For 10 crystals that contain palladium, the table gives the formation energy, net spin moment per atom and Fermi velocity. These are calculated values, obtained with PBE in Quantum ESPRESSO 7.5.

```
crystal           formation energy (eV/atom)  net moment per atom (μB)  mean Fermi velocity (×10⁵ m/s)
NiPd (P-3m1)                           0.080                      0.52                           1.972
Ni2PdPt (Pmm2)                        -0.015                      0.58                           1.997
CoNiPd2 (Cm)                           0.037                      0.84                           2.540
Mn2PdPt (P4mm)                        -0.066                      1.64                           2.553
FeCoPd2 (F-43m)                        0.090                      1.37                           2.593
MnCoCuPd (Pmm2)                        0.047                      1.45                           3.030
CoNiPd (I4mm)                          0.029                      0.96                           3.083
FePd (NiAs type)                       0.003                      1.63                           3.488
Co2Pd (I4/mmm)                         0.042                      1.29                           3.605
Fe2PdPt (P4/mmm)                      -0.164                      1.66                           4.597
```

Crystals with a higher Fermi velocity mostly have a larger net spin moment per atom as well. Co2Pd and Mn2PdPt go against the tendency. Although the Fermi velocity of Co2Pd is higher (3.605 ×10⁵ m/s versus 2.553 ×10⁵ m/s), its net spin moment per atom is smaller than that of Mn2PdPt (1.29 μB versus 1.64 μB).

Take CoNiPd2 and Mn2PdPt: their Fermi velocities (2.540 ×10⁵ m/s and 2.553 ×10⁵ m/s) are close, while their net spin moments per atom (0.84 μB and 1.64 μB) are clearly apart. Of the crystals in the table, 4 contain nickel. Their mean Fermi velocity is 2.398 ×10⁵ m/s, while that of the others is 3.311 ×10⁵ m/s.